We consider 10 crystals that contain magnesium. Their band gaps were computed in the unnamed code at the r2SCAN+rVV10 level and are listed below. One column differs in kind. The mean atomic mass follows from the formula and is not a calculated result.

<table>
<tr><th>crystal</th><th>structure</th><th>band gap (eV)</th><th>mean atomic mass (u)</th></tr>
<tr><td>MgCO3</td><td>R-3c</td><td>5.8</td><td>16.9</td></tr>
<tr><td>MgO</td><td>R-3m</td><td>5.0</td><td>20.2</td></tr>
<tr><td>MgO</td><td>P3m1</td><td>4.2</td><td>20.2</td></tr>
<tr><td>MgS</td><td>wurtzite</td><td>4.1</td><td>28.2</td></tr>
<tr><td>MgS</td><td>zinc blende</td><td>4.1</td><td>28.2</td></tr>
<tr><td>MgSe</td><td>wurtzite</td><td>3.3</td><td>51.6</td></tr>
<tr><td>MgSe</td><td>P6_3mc</td><td>3.3</td><td>51.6</td></tr>
<tr><td>MgO</td><td>Pm-3n</td><td>3.3</td><td>20.2</td></tr>
<tr><td>MgSe2</td><td>Pa-3</td><td>2.1</td><td>60.7</td></tr>
<tr><td>Mg3PbO4</td><td>Pm</td><td>1.8</td><td>43.0</td></tr>
</table>

An inverse trend is visible. Crystals with a larger band gap mostly show a lower mean atomic mass. Not every pair follows this. MgS (wurtzite) has a band gap of 4.1 eV, and MgO (Pm-3n) one of 3.3 eV. The mean atomic mass of MgS (wurtzite) is higher, however, at 28.2 u compared with 20.2 u.

Of all entries, MgCO3 has the largest band gap (5.8 eV). At the other end stands Mg3PbO4, with 1.8 eV. The mean band gap is 2.9 eV among the 3 crystals that contain selenium. It is 4.0 eV among all other entries.